**Mean nearest-neighbour distance and density of states near the Fermi level of films with (100) faces**

For each of 9 films with (100) faces, the mean nearest-neighbour distance and density of states near the Fermi level were calculated using LDA as implemented in SIESTA, and the results are collected in the following table.

<table>
<tr><th>crystal</th><th>crystal structure</th><th>film</th><th>mean nearest-neighbour distance (Å)</th><th>DOS within 0.2 eV of the Fermi level (states/eV per atom)</th></tr>
<tr><td>CaN2(100)</td><td>–</td><td>9 Å, Ca at the surface</td><td>1.6334</td><td>0.550</td></tr>
<tr><td>Pd3Pt2(100)</td><td>–</td><td>8 Å, Pd at the surface</td><td>2.6563</td><td>2.073</td></tr>
<tr><td>Al4CuRu(100)</td><td>I422</td><td>9.0 Å</td><td>2.4897</td><td>0.576</td></tr>
<tr><td>TiMo(100)</td><td>Cmmm</td><td>11.1 Å</td><td>2.5707</td><td>1.251</td></tr>
<tr><td>FeNi(100)</td><td>Pmmn</td><td>6.3 Å</td><td>2.3499</td><td>1.138</td></tr>
<tr><td>Sr2Ca3N10(100)</td><td>–</td><td>9 Å, Sr at the surface</td><td>1.6295</td><td>0.567</td></tr>
<tr><td>VO2(100)</td><td>rutile</td><td>4.5 Å</td><td>1.7819</td><td>0.406</td></tr>
<tr><td>NiAs2(100)</td><td>Pnnm</td><td>11.8 Å</td><td>2.2825</td><td>0.343</td></tr>
<tr><td>AlNi4Si3(100)</td><td>–</td><td>10 Å, Al at the surface</td><td>2.2657</td><td>0.439</td></tr>
</table>

Across the table, the mean nearest-neighbour distance is largest for Pd3Pt2(100) (2.6563 Å) and smallest for Sr2Ca3N10(100) (1.6295 Å). As a rule, though not in every case, the density of states near the Fermi level is higher for crystals whose mean nearest-neighbour distance is larger. The trend does not hold for NiAs2(100) and Sr2Ca3N10(100). The mean nearest-neighbour distance is larger for NiAs2(100) (2.2825 Å) than for Sr2Ca3N10(100) (1.6295 Å), but the density of states near the Fermi level of NiAs2(100), 0.343 states/eV per atom, is lower than the 0.567 states/eV per atom of Sr2Ca3N10(100).